The 14 crystals of four elements in the table are listed with their Young's modulus, formation energy and mean nearest-neighbour distance. These were obtained from calculations with PBE in VASP 6.6.1.

```
crystal             Young's modulus (GPa)  formation energy (eV/atom)  mean nearest-neighbour distance (Å)
HfSiGe2O8 (P2)                      226.5                     −2.2793                                1.841
AlGaInN3 (Pmm2)                     220.9                     −0.5526                                1.964
Ca2NbAlO6 (P4/mmm)                  249.6                     −2.9439                                2.053
Sc2ZnN2F2 (F-43m)                    99.0                     −1.8455                                2.074
LuY2ScO6 (R3)                       181.2                     −3.5725                                2.155
Sc2AlInN4 (Pmmm)                    327.4                     −1.0666                                2.172
YSc2InN4 (Cmmm)                     273.1                     −1.2457                                2.324
Zn3CdSe2S2 (Pm)                      64.8                     −0.6801                                2.433
Al6Sb2AsP3 (C2)                      96.5                     −0.3938                                2.463
AlGa3Sb2As2 (Cm)                     77.8                     −0.2276                                2.543
Al3InSbAs3 (R3m)                     81.8                     −0.3227                                2.550
Sc2PBr2Cl (Pmmm)                     81.8                     −1.3964                                2.621
MgZn2CdTe4 (Cm)                      44.0                     −0.5549                                2.718
Rb3K3Ag2O2 (P-4m2)                   24.0                     −0.5668                                2.975
```

- Crystals with a higher Young's modulus mostly have a smaller mean nearest-neighbour distance.
- Compare Sc2AlInN4 with AlGaInN3: the Young's modulus is 327.4 GPa and 220.9 GPa, so Sc2AlInN4 has the higher Young's modulus. The mean nearest-neighbour distance of Sc2AlInN4 (2.172 Å) is nevertheless larger than that of AlGaInN3 (1.964 Å).
- Mean Young's modulus: 230.1 GPa for the 4 crystals that contain nitrogen, 112.8 GPa for the rest.